# Results for crystals that contain chlorine: volume per atom, band gap and density

In this experiment the volume per atom, band gap and density of 9 crystals that contain chlorine were computed with PBE, and GPAW was used for all runs. The table collects the results. It is usual for PBE to give band gaps below those found in measurements.

```
crystal             volume per atom (Å³)  band gap (eV)  density (g/cm³)
CsKCl2 (P4/mmm)                     39.0          4.606            2.588
Cu2BiCl (R3m)                       22.6          0.000            6.834
LiCl (zinc blende)                  21.0          5.948            1.673
Hg2SbCl (R3m)                       36.0          0.000            6.443
Be2AlN2Cl (P-6m2)                    9.7          0.902            3.099
Na2Ta2P3Cl3 (Amm2)                  20.8          0.000            4.852
FeCl2 (rutile)                      21.1          0.000            3.325
SrCl2 (fluorite)                    29.2          5.226            3.008
Na6MnCl8 (Fm-3m)                    24.1          2.552            2.192
```

The density and the band gap move mostly in opposite directions: a higher density usually goes with a smaller band gap. SrCl2 and Na6MnCl8 go against this tendency: SrCl2 has the higher density (3.008 g/cm³ against 2.192 g/cm³), yet its band gap is larger, 5.226 eV against 2.552 eV.